In the following table, 9 crystals that contain nickel are compared by their maximum atomic spin moment, degree of spin polarisation near the Fermi level, volume per atom and density. These values come from calculations with PBE in Quantum ESPRESSO 7.5.

| crystal | structure | max. spin moment of an atom (μB) | degree of spin polarisation (%) | volume per atom (Å³) | density (g/cm³) |
|---|---|---|---|---|---|
| CoNi2Cu2 | I4/mmm | 1.78 | 74 | 11.300 | 8.918 |
| CoNi2Cu | F-43m | 1.80 | 69 | 11.216 | 8.878 |
| NiPd | P4/nmm | 0.83 | 67 | 13.220 | 10.370 |
| Ni3Pt | Fm-3m | 0.67 | 58 | 12.302 | 12.525 |
| FeNiPt2 | Pmmm | 3.11 | 51 | 13.689 | 15.306 |
| Mn2CoNi | P2/m | 2.12 | 12 | 11.415 | 8.274 |
| Ni2AuIr | Pmmm | 0.43 | 8 | 13.625 | 15.434 |
| LiNiO2 | P4/mmm | 0.09 | 7 | 8.045 | 5.038 |
| FeNiPdIr | Pmmm | 3.12 | 6 | 13.364 | 12.835 |

Among these crystals, the density is highest for Ni2AuIr (15.434 g/cm³) and lowest for LiNiO2 (5.038 g/cm³). Crystals with a larger volume per atom mostly have a higher density as well, although this is a tendency and not a strict rule. NiPd departs from this tendency: its volume per atom is larger than that of Ni3Pt (13.220 Å³ against 12.302 Å³), yet its density is lower (10.370 g/cm³ against 12.525 g/cm³). To obtain the density, the mean atomic mass in u is divided by the volume per atom in Å³, and the quotient is multiplied by 1.6605 to give g/cm³. The mean density is 8.690 g/cm³ for the 3 crystals that contain cobalt and 11.918 g/cm³ for the others.